## Computed substitution energy and distance to the site's neighbours for point defects in crystals that contain mercury

Listed below are 12 point defects in crystals that contain mercury together with their substitution energy and distance to the site's neighbours, as calculated with PET-OMAD-S using UPET 0.3.1.

| crystal | crystal structure | defect | substitution energy (eV) | mean distance to neighbours (Å) |
|---|---|---|---|---|
| HgReO3 | cubic perovskite | Ga-doped, cell of 40 atoms | -0.73 | 2.00 |
| Cu2HgSiTe4 | I-42m | B-doped, cell of 32 atoms | 0.89 | 2.30 |
| HgSe | zinc blende | P-doped, cell of 54 atoms | 0.98 | 2.44 |
| HgZnTe2 | I-42d | Sb-doped, cell of 32 atoms | 0.92 | 2.64 |
| HgS | P6_3mc | Sb-doped, cell of 36 atoms | 0.71 | 2.64 |
| ZnHg2Te3 | Imm2 | Al-doped, cell of 30 atoms | -0.04 | 2.65 |
| Hg2TeS | R3m | Sb-doped, cell of 28 atoms | 0.78 | 2.70 |
| MgHgPtSi | P6_3mc | Ag-doped, cell of 32 atoms | -0.48 | 2.82 |
| HgSn2Pb3Se6 | P-1 | Au-doped, cell of 36 atoms | 1.43 | 2.92 |
| Ag2HgSnSe2S2 | C2 | Cl-doped, cell of 32 atoms | -0.27 | 2.98 |
| Mg2HgTe2Se | I-4m2 | Bi-doped, cell of 30 atoms | 0.83 | 3.01 |
| KHg2 | Imma | Sr-doped, cell of 24 atoms | -0.67 | 3.73 |

The values in the table reveal no clear connection between distance to the site's neighbours and substitution energy. Cl-doped Ag2HgSnSe2S2 and Bi-doped Mg2HgTe2Se differ little in distance to the site's neighbours (2.98 Å and 3.01 Å) but markedly in substitution energy (-0.27 eV and 0.83 eV). With 3.73 Å, the distance to the site's neighbours of Sr-doped KHg2 is the largest in the table. That of Ga-doped HgReO3, 2.00 Å, is the smallest. Defect energies here refer to neutral defects and to atoms exchanged with the pure elements.